Density of states near the Fermi level and work function for a set of films with (010) faces

Here you find 13 films with (010) faces. For each of them, the density of states near the Fermi level and work function were calculated with optB88-vdW in CP2K 2026.2, and the table shows the results. The structures used here come from an earlier relaxation with PBEsol, not with the method of the present calculations.

```
crystal,crystal structure,film,DOS within 0.2 eV of the Fermi level (states/eV per atom),work function (eV)
BaCaGeSn(010),–,"9 Å, Ba at the surface",0.6,3.0
TiNb2CN2(010),Imm2,4.3 Å,0.6,3.4
NbVC(010),P2_1/m,6.0 Å,1.0,3.8
Hf2NiCu(010),Amm2,6.4 Å,1.0,3.8
Si2GeC(010),Cm,5.2 Å,0.2,4.6
ReSb4(010),P-1,12.9 Å,0.5,4.6
Nb2AsP(010),Imm2,5.1 Å,0.9,4.7
CuAg2Sn(010),Pm,20.6 Å,0.3,4.7
TiPdSi2(010),Pmc2_1,9.5 Å,0.5,4.8
TiVSi4(010),Amm2,5.2 Å,0.7,4.8
W3Mo2(010),Fmmm,8.9 Å,0.8,4.9
Pt2SiGe(010),P2_1/m,7.3 Å,0.4,4.9
TaIrSi(010),Pnma,3.8 Å,0.8,5.0
```

The work function does not follow the density of states near the Fermi level in any clear way here. If you split the table into the 3 crystals that contain germanium and the rest, the mean density of states near the Fermi level is 0.4 states/eV per atom for the first group and 0.7 states/eV per atom for the second.